I calculated shear modulus, Poisson's ratio and elastic constant C33 for 10 crystals of space group I-4m2 with SevenNet-0, using SevenNet 0.13.0. The results are collected in the table below. The column with the mean atomic mass comes from the formulas, not from the calculations.

```
crystal      mean atomic mass (u)  shear modulus (GPa)  Poisson's ratio  C33 (GPa)
Ga2InP3                      57.9                28.55           0.3181      106.2
SrMnAgAs2                    80.1                13.83           0.3850       67.8
Al3SbAs2                     58.8                24.83           0.3186       86.7
LaTaSiGeO8                   45.7                30.60           0.4112      392.4
HfTiCN                       63.1               141.10           0.2754      547.3
Cd5TeSe2S2                   91.2                12.54           0.3685       56.0
Ge5SnPb4                    131.1                 9.04           0.3997       54.1
La2Ti3MnO10                  39.8                56.84           0.3106      131.0
ZrVIrSi2                     78.1                29.12           0.4218      240.9
TiMoC                        51.9                97.26           0.2893      280.2
```

I find the highest elastic constant C33 for HfTiCN (547.3 GPa) and the lowest for Ge5SnPb4 (54.1 GPa). As a rule, the elastic constant C33 is higher where the shear modulus is higher, though not in every case. An exception is La2Ti3MnO10: its shear modulus (56.84 GPa) is higher than that of LaTaSiGeO8 (30.60 GPa), yet its elastic constant C33 (131.0 GPa) is lower than that of LaTaSiGeO8 (392.4 GPa). The 3 crystals that contain titanium have a mean elastic constant C33 of 319.5 GPa. The others have a mean of 143.4 GPa.